Results for crystals that contain lead: band gap and formation energy

Calculations with PBEsol+D3 in GPAW gave the band gap and formation energy listed here for 10 crystals that contain lead.

| crystal | band gap (eV) | formation energy (eV/atom) |
|---|---|---|
| ZnBePb2As4 (I-42m) | 0.0 | 0.00 |
| Cs2CdPbF6 (Fm-3m) | 3.5 | -2.52 |
| Ba3PbO (Pm-3m) | 0.0 | -1.47 |
| MgPbAs2 (P3m1) | 0.0 | -0.08 |
| Si3Ge2PbC2 (P3m1) | 0.0 | 0.54 |
| Cs2CdPbI6 (Fm-3m) | 0.9 | -1.31 |
| Cs2CdPbH6 (Fm-3m) | 0.0 | -0.04 |
| Cs2CdPbCl6 (Fm-3m) | 2.3 | -1.67 |
| Cs2CdPbBr6 (Fm-3m) | 1.6 | -1.55 |
| CaSn2PbO6 (P4/mmm) | 1.8 | -1.87 |

On the whole, the band gap fell as the formation energy rose, though not in every case. A counterexample was Cs2CdPbI6 compared with Ba3PbO. Its formation energy of -1.31 eV/atom exceeded the -1.47 eV/atom of Ba3PbO, but its band gap of 0.9 eV was larger than the 0.0 eV of Ba3PbO. Taken as a group, the 5 crystals that contain cadmium averaged 1.7 eV in band gap, the remaining ones 0.4 eV.